Table of work function and density of states near the Fermi level for films with (110) faces

The values in the following table are the work function and density of states near the Fermi level of 17 films with (110) faces. I obtained them from PBE calculations carried out in GPAW 26.7.0. The structures used here had been relaxed beforehand with PBEsol, not with the method of the calculations themselves.

```
crystal            crystal structure                     film  work function (eV)  DOS within 0.2 eV of the Fermi level (states/eV per atom)
V(110)                           bcc                   12.6 Å               4.762                                                       1.63
WMoSi4(110)                     Cmme                    3.9 Å               4.923                                                       0.62
NiPtSiGe(110)                   P4mm                    4.7 Å               4.759                                                       0.31
FeCo(110)                  CsCl type                    9.9 Å               4.112                                                       0.70
HfOs(110)                  CsCl type                   11.4 Å               4.514                                                       0.61
Al6Co5Cu5Sn4(110)                  –  10 Å, Sn at the surface               4.057                                                       0.54
Al2CoNi(110)                  P4/mmm                    8.0 Å               4.810                                                       0.62
TaNb3(110)                     Fm-3m                    6.9 Å               4.649                                                       1.34
PdRh(110)                     P4/mmm                   11.5 Å               5.084                                                       1.87
Ti(110)                          fcc                   14.3 Å               3.325                                                       1.57
Co(110)                          fcc                    3.7 Å               3.187                                                       1.50
ScCoSn(110)                     Fmmm                    9.1 Å               3.512                                                       0.82
ZrSi2(110)                      Cmcm                   14.3 Å               3.098                                                       0.34
NiRuSi2(110)                       –   8 Å, Ru at the surface               4.699                                                       0.56
Cu(110)                          fcc                    5.0 Å               4.471                                                       0.35
NiAg(110)                          –   8 Å, Ag at the surface               4.678                                                       1.40
CoCuAg2(110)                    P4mm                    5.8 Å               4.328                                                       0.73
```

The density of states near the Fermi level ranges from 0.31 states/eV per atom for NiPtSiGe(110) to 1.87 states/eV per atom for PdRh(110). In this table the density of states near the Fermi level and the work function show no clear relation. A mean density of states near the Fermi level of 0.46 states/eV per atom for the 4 crystals that contain silicon stands against a mean of 1.05 states/eV per atom for all others.